Surface energy and mean nearest-neighbour distance of films that contain niobium

What follows is a table of 13 films that contain niobium together with their surface energy and mean nearest-neighbour distance, each value calculated with SevenNet-l3i5 in SevenNet 0.13.0.

| crystal | crystal structure | film | surface energy (J/m²) | mean nearest-neighbour distance (Å) |
|---|---|---|---|---|
| TiNbO4(100) | Cmmm | 13.2 Å | 0.61 | 1.93 |
| TiNbN2(11-20) | P3m1 | 6.4 Å | 1.18 | 1.95 |
| TiNbSi2(010) | Immm | 4.5 Å | 1.24 | 2.62 |
| TaNb2C3(010) | Immm | 9.0 Å | 1.54 | 2.17 |
| TiNbSi3Ge(100) | C2 | 6.3 Å | 1.68 | 2.59 |
| NbV(010) | Cmmm | 9.3 Å | 1.71 | 2.62 |
| ScNbSi4(010) | Amm2 | 7.3 Å | 1.74 | 2.53 |
| LiNbO2(11-20) | P6_3/mmc | 7.2 Å | 1.92 | 2.04 |
| Ta6Nb(100) | C2/m | 5.1 Å | 2.18 | 2.74 |
| Hf2NbN3(001) | Immm | 19.0 Å | 2.25 | 2.22 |
| HfNbCN(11-20) | P3m1 | 7.7 Å | 2.45 | 2.14 |
| TaNbC2(11-20) | P-6m2 | 4.5 Å | 2.70 | 2.15 |
| ScNbC2(10-10) | R-3m | 5.5 Å | 3.18 | 2.09 |

The largest mean nearest-neighbour distance in this set belongs to Ta6Nb(100) (2.74 Å), and the smallest mean nearest-neighbour distance belongs to TiNbO4(100) (1.93 Å). The mean nearest-neighbour distance gives little indication of the surface energy here, since the two do not follow each other in any clear way. With mean nearest-neighbour distance values of 2.17 Å and 2.15 Å, TaNb2C3(010) and TaNbC2(11-20) are close in this respect, but their surface energy values of 1.54 J/m² and 2.70 J/m² set them clearly apart.